### Calculated mean nearest-neighbour distance and density of crystals of space group P3m1 that contain oxygen

Calculations with PET-OMat-S+D3(BJ) in UPET gave the mean nearest-neighbour distance and density of 16 crystals of space group P3m1 that contain oxygen, which are listed in the table.

| crystal | mean nearest-neighbour distance (Å) | density (g/cm³) |
|---|---|---|
| MgZnO2 | 1.9812 | 4.21 |
| ZrWMoO8 | 1.8058 | 4.45 |
| MgZn2O3 | 1.9833 | 4.66 |
| MgZn3O4 | 1.9842 | 4.89 |
| YScO3 | 2.1618 | 4.92 |
| MgZn5O6 | 1.9854 | 5.12 |
| Cd2SO | 2.2961 | 5.48 |
| ScGa2InO6 | 2.0268 | 5.57 |
| Zn2CdO3 | 2.0102 | 5.97 |
| ZnCdO2 | 2.0345 | 6.10 |
| Ba2SrZr2SnO9 | 2.2489 | 6.16 |
| LaYO3 | 2.3203 | 6.16 |
| GdYO3 | 2.2890 | 7.09 |
| LaGdO3 | 2.3508 | 7.53 |
| LaLuO3 | 2.2674 | 8.38 |
| ZnHgO2 | 2.0338 | 8.43 |

Across the table, the density ranged from 4.21 g/cm³ for MgZnO2 to 8.43 g/cm³ for ZnHgO2. The mean nearest-neighbour distance mostly rose with the density across the table. ZnHgO2 and Cd2SO went against this tendency. ZnHgO2 had the higher density (8.43 g/cm³ against 5.48 g/cm³), yet its mean nearest-neighbour distance (2.0338 Å) was smaller than that of Cd2SO (2.2961 Å). The 3 crystals that contain lanthanum had a mean density of 7.36 g/cm³. The others had a mean of 5.62 g/cm³.